I calculated the median optical transition energy, refractive index at 589 nm and onset of strong absorption of 7 crystals of three elements with r2SCAN (shifted to the evGW0@r2SCAN gap), using VASP, and collected the results in the following table. The mean atomic mass was not calculated in the runs. It was worked out from the chemical formula.

```
crystal,median optical transition energy (eV),mean atomic mass (u),refractive index at 589 nm,onset of absorption above 10 per μm (eV)
CsCdF3 (cubic perovskite),16.81,60.46,1.493,8.6
RbCdF3 (cubic perovskite),18.56,50.97,1.422,8.8
NbTlF8 (Amm2),12.97,44.93,1.600,6.6
KCdF3 (cubic perovskite),18.14,41.70,1.384,8.9
VTlF8 (Amm2),10.07,40.73,1.662,6.3
NaCdF3 (cubic perovskite),16.27,38.48,1.333,8.6
Si2PN3 (P2_1),7.70,21.53,2.628,3.9
```

I found that a higher onset of strong absorption usually went together with a higher median optical transition energy. KCdF3 and RbCdF3 went against this. With 8.9 eV, KCdF3 had a higher onset of strong absorption than RbCdF3, which had 8.8 eV. Even so, the median optical transition energy of KCdF3, 18.14 eV, was lower than that of RbCdF3, 18.56 eV. Averaged over the 4 crystals that contain cadmium, the onset of strong absorption was 8.7 eV. For the other crystals it was 5.6 eV.